## The lattice parameter a and lattice parameter b of crystals of space group Fddd

Here are 7 crystals of space group Fddd with their lattice parameter a and lattice parameter b. None of these numbers were measured. They come from HISS calculations run in the unnamed code. The mean atomic mass is not a calculated result. It follows directly from each formula.

```
crystal,a (Å),b (Å),mean atomic mass (u)
Al2Ru,4.6725,7.93,51.68
WSi2,4.5185,7.80,80.00
TiSi2,4.7455,8.20,34.68
NbSi2,4.7562,8.47,49.69
VSi2,4.4495,7.95,35.70
TaSi2,4.7416,8.54,79.04
In2Co,5.0577,9.49,96.19
```

The lattice parameter a ranges from 4.4495 Å for VSi2 up to 5.0577 Å for In2Co. Crystals with a larger lattice parameter b mostly have a larger lattice parameter a as well. The rule is not strict, though. VSi2 and Al2Ru go against the trend. The lattice parameter b is 7.95 Å for VSi2 and 7.93 Å for Al2Ru. But the lattice parameter a is 4.4495 Å for VSi2 and 4.6725 Å for Al2Ru, so it is smaller for VSi2. Look at VSi2 4.4495 Å, NbSi2 4.7562 Å, TaSi2 4.7416 Å. Only one element changes, down a single group, yet the lattice parameter a changes direction along the way.